UPET calculations with PET-OMat-S supplied the mean nearest-neighbour distance, Debye temperature and Poisson's ratio of the 15 crystals of 5 elements tabulated below.

```
crystal                mean nearest-neighbour distance (Å)  elastic Debye temperature (K)  Poisson's ratio
Lu2Fe3NiB4C2 (C222)                                   1.85                          447.7             0.32
MgZnSiGeN4 (P1)                                       1.86                          690.5             0.25
MgCdGePbO6 (R3)                                       2.01                          430.3             0.30
Sr4AlGa3Si4H4 (P3m1)                                  2.12                          408.7             0.17
MgHf4ZnI2N6 (I4/mmm)                                  2.30                          339.2             0.28
Ni2PdPtSi2Ge2 (Pm)                                    2.37                          342.3             0.33
NiPdIrRuSi8 (P2/m)                                    2.41                          310.8             0.40
VMn3Fe4Co4Si4 (P-43m)                                 2.42                          550.9             0.29
GaAgHg2Se2S2 (Fmm2)                                   2.47                          182.2             0.35
Ti2TaNi2PdGe3 (Amm2)                                  2.48                          373.4             0.32
Al3In3Sb2AsP3 (Pmm2)                                  2.52                          285.2             0.28
Cd2Ge2Bi2AsP (C2)                                     2.57                          175.2             0.33
AlGaIn2Sb2As2 (Pmm2)                                  2.62                          242.5             0.27
AlGa2InSb3As (Cm)                                     2.62                          241.6             0.26
MgCdHg2Te3S (Aem2)                                    2.70                          155.4             0.34
```

MgZnSiGeN4 shows the highest Debye temperature in the table (690.5 K), while MgCdHg2Te3S shows the lowest (155.4 K). A higher Debye temperature goes, on the whole, with a smaller mean nearest-neighbour distance.

Compared with Sr4AlGa3Si4H4, VMn3Fe4Co4Si4 has a higher Debye temperature, 550.9 K against 408.7 K. Even so, its mean nearest-neighbour distance of 2.42 Å is larger than that of Sr4AlGa3Si4H4, 2.12 Å. Also at odds with the tendency is Ti2TaNi2PdGe3 relative to NiPdIrRuSi8. Its Debye temperature (373.4 K) is higher than that of NiPdIrRuSi8 (310.8 K), and still its mean nearest-neighbour distance (2.48 Å) is larger than the value for NiPdIrRuSi8 (2.41 Å). Among the 5 crystals that contain silicon, the Debye temperature averages 460.6 K. The remaining crystals average 287.3 K.